Point defects in crystals that contain antimony: change in volume per atom and substitution energy

Listed here are 11 point defects in crystals that contain antimony and their change in volume per atom and substitution energy, each value calculated by VASP with PBE.

\begin{tabular}{lrrrr}
\hline
crystal & crystal structure & defect & change in volume (\%) & substitution energy (eV) \\
\hline
Ga3SbP2 & P3m1 & Ge-doped, cell of 36 atoms & 0.2 & 1.006 \\
Ga3Sb2As & P3m1 & Cd-doped, cell of 24 atoms & 1.1 & 0.729 \\
ScNiSb & half-Heusler & Si-doped, cell of 24 atoms & -1.6 & 0.723 \\
AlIn2Sb3 & P3m1 & Pb-doped, cell of 24 atoms & 3.0 & 0.686 \\
TiCuSb & P6\_3/mmc & Nb-doped, cell of 36 atoms & 0.1 & 0.636 \\
AlGaSbAs & Cm & Cd-doped, cell of 32 atoms & 0.8 & 0.551 \\
Cu2Sb & P4/nmm & Ag-doped, −1.5\% biaxial strain in the (001) plane, cell of 24 atoms & 1.4 & 0.441 \\
GaIn2Sb2As & P3m1 & Zn-doped, cell of 24 atoms & -2.3 & 0.337 \\
SrHfSb2Te2 & P4mm & In-doped, cell of 24 atoms & 0.7 & 0.280 \\
Tl6BiSb5 & P-4m2 & Pb-doped, cell of 24 atoms & 1.0 & 0.076 \\
In2SbP & R3m & As-doped, cell of 28 atoms & 0.8 & -0.161 \\
\hline
\end{tabular}

Of all entries, Pb-doped AlIn2Sb3 has the largest change in volume per atom, 3.0 %, and Zn-doped GaIn2Sb2As the smallest change in volume per atom, -2.3 %. Substitution energy and change in volume per atom are not clearly related here. Cd-doped Ga3Sb2As and Si-doped ScNiSb have nearly equal substitution energy (0.729 eV, 0.723 eV) but clearly different change in volume per atom (1.1 %, -1.6 %).

Neutral defects only. Energies assume exchange of atoms with the pure elements.